**Results for point defects in crystals that contain scandium: maximum atomic spin moment, defect formation energy and gap between filled and empty levels**

Below are the maximum atomic spin moment, defect formation energy and gap between filled and empty levels of 9 point defects in crystals that contain scandium. They were calculated with the unnamed plane-wave code, using r2SCAN+D3(BJ)-ATM.

\begin{tabular}{lrrrrr}
\hline
crystal & crystal structure & defect & max. spin moment of an atom (μB) & defect formation energy (eV) & gap between filled and empty levels (eV) \\
\hline
ScAl3O6 & R3 & Al vacancy (site 2 of 3), cell of 39 atoms & 0.5 & 12.785 & 0.12 \\
ScAl3N4 & Pm-3m & N vacancy (next to 4 Al and 2 Sc), cell of 31 atoms & 0.1 & 4.900 & 0.00 \\
ScInCdO4 & R3m & Cd vacancy, cell of 48 atoms & 0.5 & 6.101 & 0.16 \\
ScGa2N3 & P6\_3mc & Ga vacancy (site 1 of 2), cell of 47 atoms & 0.6 & 7.449 & 0.38 \\
ScGaCu2O4 & P-3m1 & Ga vacancy, cell of 31 atoms & 0.2 & 7.046 & 0.00 \\
Sc2AlInO6 & R3 & Al vacancy, cell of 39 atoms & 0.5 & 13.345 & 0.40 \\
ScRh & CsCl type & Rh vacancy, cell of 31 atoms & 0.1 & 2.611 & 0.00 \\
ScGaIn2O6 & R3 & Sc vacancy, cell of 39 atoms & 0.6 & 14.349 & 0.42 \\
ScAlIn2O6 & P-6m2 & Sc vacancy, cell of 39 atoms & 0.7 & 13.975 & 0.34 \\
\hline
\end{tabular}

As a tendency, the defect formation energy was higher for crystals with a larger maximum atomic spin moment. The Ga vacancy in ScGa2N3 was an exception when compared with the Al vacancy in Sc2AlInO6. Its maximum atomic spin moment was larger, 0.6 μB against 0.5 μB, and yet its defect formation energy was lower, 7.449 eV against 13.345 eV. The calculated defect formation energy was highest for the Sc vacancy in ScGaIn2O6 (14.349 eV) and lowest for the Rh vacancy in ScRh (2.611 eV). Each defect was neutral, and its energy was calculated for atoms exchanged with the pure elements.